# Results for point defects in crystals that contain tin: defect formation energy and maximum gap near the Fermi level

All values in the table were calculated with PBE using Quantum ESPRESSO. They cover the defect formation energy and maximum gap near the Fermi level of 15 point defects in crystals that contain tin.

| crystal | crystal structure | defect | defect formation energy (eV) | max. gap near the Fermi level (eV) |
|---|---|---|---|---|
| Mg2GeSnO6 | R3 | Mg vacancy (site 1 of 2), cell of 39 atoms | 8.482 | 2.8 |
| TiSn3O8 | C222 | Ti-on-Sn antisite (site 1 of 2), cell of 36 atoms | -4.152 | 2.4 |
| Si3SnO8 | Cmmm | O vacancy (next to 3 Si), cell of 23 atoms | 5.889 | 2.0 |
| HfSn3O8 | P2/m | Hf-on-Sn antisite (site 2 of 2), cell of 24 atoms | -5.483 | 1.8 |
| MgCdSn2O6 | R3 | Mg-on-Cd antisite, cell of 40 atoms | -3.079 | 1.7 |
| Si2Ge3SnN8 | Pm | N vacancy (site 8 of 8), cell of 27 atoms | 1.612 | 1.2 |
| SnO2 | P4_2/mnm | Sn vacancy, cell of 23 atoms | 11.584 | 0.8 |
| SnSe2 | – | Se vacancy, sheet, cell of 35 atoms | 0.589 | 0.7 |
| Si4Sn | Cm | O interstitial, cell of 31 atoms | -2.899 | 0.6 |
| Tl2SnAs2S6 | P-3 | S vacancy, cell of 32 atoms | 1.155 | 0.5 |
| ZrTiPt2Sn2 | R3m | Pt-on-Ti antisite, cell of 24 atoms | 3.318 | 0.4 |
| Si5SnC6 | Cm | C interstitial, cell of 25 atoms | 5.351 | 0.4 |
| MgCu2SnTe4 | I-4 | Mg-on-Sn antisite, cell of 32 atoms | -0.655 | 0.4 |
| Si3Sn | R3m | Sn-on-Si antisite (next to 3 Si and 1 Sn), cell of 28 atoms | -0.653 | 0.2 |
| Sn3N4 | Fd-3m | Sn vacancy (4-fold site), cell of 27 atoms | 7.320 | 0.2 |

The Sn vacancy in SnO2 marks the upper end of the defect formation energy range with 11.584 eV, and the Hf-on-Sn antisite in HfSn3O8 the lower end with -5.483 eV. In this set, knowing the maximum gap near the Fermi level gives no useful indication of the defect formation energy.